Computed shortest interatomic distance and volume per atom of selected crystals that contain aluminium

We report calculated shortest interatomic distance and volume per atom for 7 crystals that contain aluminium. Calculations used PBEsol in the unnamed plane-wave code.

| crystal | shortest distance (Å) | volume per atom (Å³) |
|---|---|---|
| AlHO2 (Cmc2_1) | 1.020 | 7.9 |
| ScAl (CsCl type) | 2.898 | 18.7 |
| TiAl2O5 (Cmcm) | 1.831 | 10.2 |
| Sc2Al (P6_3/mmc) | 2.800 | 20.7 |
| Al4W (Cm) | 2.541 | 15.8 |
| Ti3AlC (Pm-3m) | 2.070 | 14.2 |
| AlCu (C2/m) | 2.376 | 13.6 |

Among the listed crystals, shortest interatomic distance is largest for ScAl (2.898 Å) and smallest for AlHO2 (1.020 Å). Crystals with a larger shortest interatomic distance tend to have a larger volume per atom. For ScAl and Sc2Al the trend does not hold: ScAl has the larger shortest interatomic distance (2.898 Å, 2.800 Å for Sc2Al), and its volume per atom of 18.7 Å³ is smaller than the 20.7 Å³ of Sc2Al.